The table lists the electron affinity and band gap of 9 films with (101) faces. All values were calculated with HSE06 in the unnamed plane-wave code.

\begin{tabular}{lrrrr}
\hline
crystal & crystal structure & film & electron affinity (eV) & band gap (eV) \\
\hline
TiO2(101) & I4\_1/amd & 14.0 Å & 4.5 & 3.98 \\
GeO2(101) & P4\_12\_12 & 4.1 Å & 4.0 & 5.52 \\
YVO4(101) & I4\_1/a & 4.6 Å & 2.8 & 5.12 \\
HfGeO4(101) & I4\_1/a & 8.8 Å & 2.2 & 5.01 \\
HfO2(101) & P4\_2/nmc & 11.7 Å & 1.8 & 5.93 \\
LaZnPO(101) & P4/nmm & 3.6 Å & 1.7 & 2.63 \\
BeO(101) & P4\_2/mnm & 11.6 Å & 1.2 & 7.19 \\
Ba3Lu2O6(101) & I4/mmm & 12.6 Å & 1.1 & 3.88 \\
LaNbO4(101) & I4\_1/a & 14.6 Å & 0.9 & 5.41 \\
\hline
\end{tabular}

At the top of the range in band gap stands BeO(101), with 7.19 eV. At the bottom stands LaZnPO(101), with 2.63 eV. Between band gap and electron affinity, no clear connection appears in this table.